The table gives maximum atomic spin moments for 15 crystals that contain vanadium, calculated with PBE in GPAW 26.7.0. The structures had been relaxed beforehand with PBEsol. The column of mean atomic mass needs no calculation, only the formula. Not all of these crystals need be possible to make. Some of them exist only on paper, and calculations like these cannot tell which.

| crystal | mean atomic mass (u) | max. spin moment of an atom (μB) |
|---|---|---|
| Li2VSeS (Cmm2) | 35.17 | 2.4 |
| TaVS4 (Cmmm) | 60.02 | 0.7 |
| VGaGeC (P3m1) | 51.33 | 1.4 |
| Ti2V3Ge3 (P6_3/mcm) | 58.31 | 0.8 |
| La2VCoS6 (P4/mmm) | 58.01 | 1.2 |
| VSe (NiAs type) | 64.96 | 1.8 |
| VCuTeO (P4/nmm) | 64.52 | 1.9 |
| VCo2N3 (P-3m1) | 35.14 | 0.6 |
| LiVCl4 (I4_1md) | 33.28 | 1.8 |
| Li2VS2 (Fmm2) | 25.79 | 1.5 |
| TiVO4 (P2_1/c) | 27.13 | 0.9 |
| VSe (Cmcm) | 64.96 | 2.0 |
| V5Si3 (P6_3/mcm) | 42.37 | 0.0 |
| Li2VSe2 (Fmm2) | 44.55 | 2.4 |
| VCo3N (Pm-3m) | 48.35 | 1.3 |

Knowing the mean atomic mass of a crystal in this table says little about its maximum atomic spin moment. The mean atomic mass hardly differs between Li2VSeS and VCo2N3, 35.17 u and 35.14 u. Their maximum atomic spin moment does: 2.4 μB and 0.6 μB.